The table covers 12 crystals that contain arsenic. Their mean nearest-neighbour distance and density were not measured but calculated, using PET-OMAD-S as implemented in UPET 0.3.1. Unlike the other columns, the mean atomic mass came directly from the formula of each crystal.

| crystal | mean atomic mass (u) | mean nearest-neighbour distance (Å) | density (g/cm³) |
|---|---|---|---|
| Ta4Nb2AsPC4 (Cm) | 89 | 2.197 | 10.54 |
| TaAsP (P2/m) | 96 | 2.516 | 9.55 |
| Al2SbAs (P-3m1) | 63 | 2.700 | 5.09 |
| B2AsP (Cm) | 32 | 1.984 | 4.21 |
| AlIn2As3 (I-4m2) | 80 | 2.553 | 5.06 |
| Ga2AsP (P2_1/m) | 61 | 2.363 | 4.73 |
| In3AsP2 (Cmc2_1) | 80 | 2.560 | 5.06 |
| AlGaIn6Sb4As4 (Pm) | 98 | 2.632 | 5.46 |
| Ag6AsPS8 (Pm) | 63 | 2.268 | 4.95 |
| GaIn2AsP2 (Imm2) | 73 | 2.437 | 4.94 |
| Al4AsN3 (P-43m) | 28 | 2.013 | 3.57 |
| V4AsPC2 (P-3m1) | 42 | 2.150 | 6.21 |

A higher mean atomic mass tended to go with a higher density in this table. Not every pair followed it. GaIn2AsP2 had a higher mean atomic mass than V4AsPC2 (73 u against 42 u), but a density of 4.94 g/cm³, which was lower than the 6.21 g/cm³ of V4AsPC2. The lower density of GaIn2AsP2 comes entirely from the space its atoms occupy. Its volume per atom is 24.4 Å³, compared with 11.2 Å³ for V4AsPC2, and this more than offsets its heavier atoms.